For 6 crystals of space group Fm-3m that contain carbon, we calculated the formation energy, density and lattice parameter a. The calculations used r2SCAN and were carried out in VASP. The mean atomic mass comes from the formula alone, not from the calculations.

| crystal | mean atomic mass (u) | formation energy (eV/atom) | density (g/cm³) | a (Å) |
|---|---|---|---|---|
| Nb6AlSnC2 | 72.72 | −0.225 | 7.497 | 8.637 |
| AlFe6SnC2 | 50.48 | 0.092 | 7.363 | 7.693 |
| Zr6AlSnC2 | 71.71 | −0.645 | 6.363 | 9.080 |
| Ti6AlSnC2 | 45.69 | −0.685 | 5.113 | 8.404 |
| Y6AlGaC2 | 65.42 | −0.621 | 4.698 | 9.743 |
| Mg6SiTe2C | 44.11 | −0.344 | 3.458 | 9.463 |

The lattice parameter a and the density mostly pull in opposite directions. A larger lattice parameter a usually comes with a lower density. Compare Nb6AlSnC2 with AlFe6SnC2. The lattice parameter a is 8.637 Å for Nb6AlSnC2 and 7.693 Å for AlFe6SnC2. The density is 7.497 g/cm³ for Nb6AlSnC2 and 7.363 g/cm³ for AlFe6SnC2. So Nb6AlSnC2 has the larger lattice parameter a but the higher density. At the top of the lattice parameter a scale sits Y6AlGaC2, with 9.743 Å. At the bottom sits AlFe6SnC2, with 7.693 Å.